Computed formation energy, net spin moment per atom, mean nearest-neighbour distance and density across crystals of three elements

This table summarizes formation energy, net spin moment per atom, mean nearest-neighbour distance and density of 6 crystals of three elements, as computed at the LDA level with VASP 6.6.1.

```
crystal            formation energy (eV/atom)  net moment per atom (μB)  mean nearest-neighbour distance (Å)  density (g/cm³)
GdAlO3 (P3m1)                          -3.325                     1.400                                 1.98              6.6
CaMnO3 (P6_3/mmc)                      -2.556                     0.592                                 1.99              4.5
InMoO4 (Cmmm)                          -2.098                     0.161                                 1.96              6.5
Co2PdSi3 (P4mm)                        -0.517                     0.013                                 2.31              7.2
AlNi2Ru (Heusler)                      -0.150                     0.234                                 2.48              8.7
FeNi2Pt (Pmmm)                         -0.055                     1.019                                 2.46             13.2
```

In general, density and formation energy rise together in this set. For GdAlO3 and CaMnO3, the trend is reversed: 6.6 g/cm³ against 4.5 g/cm³ in density, but -3.325 eV/atom against -2.556 eV/atom in formation energy, so the formation energy of GdAlO3 is lower. We find the lowest density for CaMnO3, 4.5 g/cm³, and the highest for FeNi2Pt, 13.2 g/cm³.